# Calculated Poisson's ratio, elastic constant C33 and shear modulus of crystals that contain caesium

For 20 crystals that contain caesium, the table gives the Poisson's ratio, elastic constant C33 and shear modulus obtained from PET-OMat-S calculations in UPET.

```
crystal	Poisson's ratio	C33 (GPa)	shear modulus (GPa)
CsLiCoF4 (P4/mmm)	0.38	42	8.90
Cs2LuAuI6 (P4/mmm)	0.35	8	3.53
Cs2KLiCl4 (P4mm)	0.35	11	3.84
CsLiBr2 (P4/nmm)	0.33	26	5.20
Cs4Ni3HgF12 (R-3m)	0.33	84	16.23
CsNiCl3 (P6_3/mmc)	0.32	48	6.44
CsLiBrCl (P4/nmm)	0.32	31	6.17
Cs2SnPbCl6 (P4/mmm)	0.31	49	9.32
CsSnBrCl2 (P4/mmm)	0.31	44	8.97
Cs2MgPbBr6 (P4/mmm)	0.31	42	8.88
CsYZr2O6 (P4/mmm)	0.30	327	70.27
CsYV2O6 (P4/mmm)	0.29	367	78.75
CsRbICl (P4mm)	0.28	10	4.21
Cs2ZrFe3F12 (R-3m)	0.28	56	15.90
Cs6ZnSe4 (P6_3mc)	0.28	23	7.50
CsY2AsC (P4mm)	0.27	32	13.87
Cs3As2I9 (P-3m1)	0.26	10	3.46
Cs4NbBiCl12 (R-3m)	0.26	7	2.62
CsMg4P3 (P4/mmm)	0.24	41	18.58
CsRb2Ga9 (I-4m2)	0.22	61	20.14
```

Taken over the whole table, a higher elastic constant C33 is mostly found together with a higher shear modulus. With a shear modulus of 13.87 GPa, CsY2AsC exceeds CsNiCl3 (6.44 GPa) in this respect, yet the elastic constant C33 of CsY2AsC, 32 GPa, is lower than that of CsNiCl3, 48 GPa.

Likewise, CsMg4P3 has a higher shear modulus than Cs2SnPbCl6 (18.58 GPa and 9.32 GPa, respectively), but the elastic constant C33 of CsMg4P3 is lower, at 41 GPa against 49 GPa. Of all entries, CsYV2O6 shows the highest shear modulus and Cs4NbBiCl12 the lowest, with 78.75 GPa and 2.62 GPa respectively.